For 10 crystals of space group P6_3/mmc that contain sulfur, the density, lattice parameter a and band gap given below were obtained from PBE calculations carried out in ABINIT 10.8.3.

| crystal | density (g/cm³) | a (Å) | band gap (eV) |
|---|---|---|---|
| TaPbS2 | 8.42 | 3.38 | 0.0 |
| KNbS2 | 3.99 | 3.48 | 0.8 |
| NaS | 2.00 | 4.53 | 1.2 |
| NaLiS2 | 1.95 | 4.19 | 0.9 |
| Ti2CS | 4.64 | 3.20 | 0.0 |
| TaInS2 | 6.92 | 3.34 | 0.0 |
| TaSnS2 | 7.09 | 3.34 | 0.0 |
| Na2S | 2.05 | 4.68 | 1.6 |
| NaNbS2 | 4.11 | 3.43 | 0.6 |
| LiTaS2 | 5.55 | 3.38 | 0.2 |

Lattice parameter a and band gap are positively correlated in this set: crystals whose lattice parameter a is larger mostly have a larger band gap. Among the entries, 4 crystals contain sodium. Their mean band gap is 1.1 eV, against 0.2 eV for the rest of the table.